Band gaps for crystals that contain arsenic

The following table gives band gaps for 7 crystals that contain arsenic. These are calculated values, obtained with VASP 6.6.1 at the r2SCAN+D4 level. All structures were first relaxed at the PBEsol level. The mean atomic mass column comes from the formula alone and involves no calculation. These results say nothing about whether every crystal listed can be synthesised. Some are known only from calculation.

```
crystal     structure  mean atomic mass (u)  band gap (eV)
AlIn2SbAs2       Imm2                  88.0            0.4
Ga2SbAs         P-4m2                  84.0            0.3
Al2Ga2AsP3         Pm                  45.2            1.5
In3SbAsP         P3m1                  95.4            0.0
Ga5Sb3As2         R3m                  86.4            0.0
AlIn2As3         P3m1                  80.2            0.8
Al5As4P           I-4                  46.6            1.8
```

A larger band gap tends to go with a lower mean atomic mass, although not in every case. Compare AlIn2SbAs2 with Ga2SbAs: band gap 0.4 eV against 0.3 eV, mean atomic mass 88.0 u against 84.0 u. Here the larger band gap comes with a higher mean atomic mass, contrary to the tendency. Averaged over the 4 crystals that contain antimony, the band gap is 0.2 eV. For the others the mean is 1.4 eV.